The table lists the band gap and shear modulus of 10 crystals of space group R3m that contain oxygen, as calculated with PBE in the unnamed plane-wave code.

```json
[
  {"crystal": "GaInO3", "band gap (eV)": 1.2, "shear modulus (GPa)": 70.88},
  {"crystal": "MgAlInO4", "band gap (eV)": 2.5, "shear modulus (GPa)": 66.14},
  {"crystal": "Zn2AlGaIn2O8", "band gap (eV)": 1.4, "shear modulus (GPa)": 60.81},
  {"crystal": "ZnAlTlO4", "band gap (eV)": 0.9, "shear modulus (GPa)": 50.17},
  {"crystal": "HgSnCO", "band gap (eV)": 0.0, "shear modulus (GPa)": 45.53},
  {"crystal": "ZnGaTlO4", "band gap (eV)": 0.4, "shear modulus (GPa)": 45.23},
  {"crystal": "ScZnTlO4", "band gap (eV)": 0.9, "shear modulus (GPa)": 43.02},
  {"crystal": "AlInCdO4", "band gap (eV)": 1.0, "shear modulus (GPa)": 39.86},
  {"crystal": "TiZnCO", "band gap (eV)": 0.0, "shear modulus (GPa)": 36.21},
  {"crystal": "ZnInTlO4", "band gap (eV)": 0.0, "shear modulus (GPa)": 34.69}
]
```

Replacing one element by the next in its group gives the series ZnAlTlO4 0.9 eV, ZnGaTlO4 0.4 eV, ZnInTlO4 0.0 eV. The band gap decreases throughout. A tendency is seen for the band gap to be larger in crystals whose shear modulus is higher. This does not hold for HgSnCO and AlInCdO4. The shear modulus of HgSnCO is higher, 45.53 GPa against 39.86 GPa, while its band gap is smaller, 0.0 eV against 1.0 eV.

Whether all of these crystals can be made is not shown by calculations of this kind. Some of them exist only on paper.